**Calculated minimum direct gaps of crystals that contain tellurium**

For 11 crystals that contain tellurium, this entry gives minimum direct gaps as obtained from r2SCAN+D4 calculations in VASP 6.6.1. All structures were first relaxed with PBE+D3(BJ). Being fixed by the formula, the mean atomic mass is listed for reference and was not calculated.

```
crystal       structure  mean atomic mass (u)  minimum direct gap (eV)
GaTe           P6_3/mmc                 98.66                      1.0
CuTe2Br          P2_1/c                 99.66                      0.8
InBi2SbTe4S2         Pm                122.91                      0.7
Sb8Te3Se9            Pm                103.38                      0.7
Ga2TeSe             R3m                 86.50                      0.6
Ga2TeSe            P3m1                 86.50                      0.5
Bi4Te5Se           P2/m                155.29                      0.4
BiSbTe3          P2_1/m                142.71                      0.4
Bi4Sb2Te9          C2/m                148.52                      0.3
BiSbTe3            C2/m                142.71                      0.3
Bi2TeSe            P3m1                156.13                      0.2
```

The minimum direct gap ranges from 0.2 eV for Bi2TeSe to 1.0 eV for GaTe. Crystals with a higher mean atomic mass tend to have a smaller minimum direct gap. CuTe2Br runs against this tendency: its mean atomic mass of 99.66 u is higher than that of Ga2TeSe (R3m) (86.50 u), yet its minimum direct gap, 0.8 eV, is larger than the 0.6 eV of Ga2TeSe (R3m).